Calculated values of maximum shift of a host atom, outward shift of the neighbours, density of states near the Fermi level and defect formation energy for nickel vacancies

The following table holds the maximum shift of a host atom, outward shift of the neighbours, density of states near the Fermi level and defect formation energy of 8 nickel vacancies. Each value was obtained from an r2SCAN calculation in the unnamed code.

| crystal | crystal structure | defect | max. shift of a host atom (Å) | mean outward shift of neighbours (Å) | DOS within 0.4 eV of the Fermi level (states/eV per atom) | defect formation energy (eV) |
|---|---|---|---|---|---|---|
| ZrNiRuSi2 | I-4m2 | Ni vacancy, cell of 24 atoms | 0.21 | −0.21 | 0.5 | 2.3 |
| KNi2Se2 | I4/mmm | Ni vacancy, cell of 24 atoms | 0.07 | 0.03 | 1.0 | 0.1 |
| Ti4Ni3IrSi4 | Pm | Ni vacancy (site 1 of 3), cell of 23 atoms | 0.13 | −0.12 | 0.6 | 2.6 |
| In2Ni9Sb | P4/mmm | Ni vacancy (site 4 of 4), cell of 47 atoms | 0.12 | −0.01 | 0.7 | 0.9 |
| Ni3S4 | Fd-3m | Ni vacancy (6-fold site), cell of 27 atoms | 0.08 | −0.01 | 0.6 | 2.8 |
| AlNi7 | Fm-3m | Ni vacancy (next to 12 Ni), cell of 31 atoms | 0.02 | −0.02 | 0.9 | 1.5 |
| Ni3RuSi8 | Pm-3m | Ni vacancy, cell of 23 atoms | 0.31 | 0.00 | 0.2 | 2.5 |
| CoNi9Pd2 | P4/mmm | Ni vacancy (site 2 of 4), cell of 47 atoms | 0.08 | −0.02 | 1.1 | 1.2 |

The density of states near the Fermi level and the maximum shift of a host atom broadly run in opposite directions. The tendency does not hold for the Ni vacancy in CoNi9Pd2 and the Ni vacancy in AlNi7. Although the density of states near the Fermi level is higher for the Ni vacancy in CoNi9Pd2, at 1.1 states/eV per atom compared with 0.9 states/eV per atom, its maximum shift of a host atom of 0.08 Å is larger than the 0.02 Å of the Ni vacancy in AlNi7. The maximum shift of a host atom ranges from 0.02 Å for the Ni vacancy in AlNi7 to 0.31 Å for the Ni vacancy in Ni3RuSi8. The defects are taken as neutral. Any atom added or removed is exchanged with its pure element.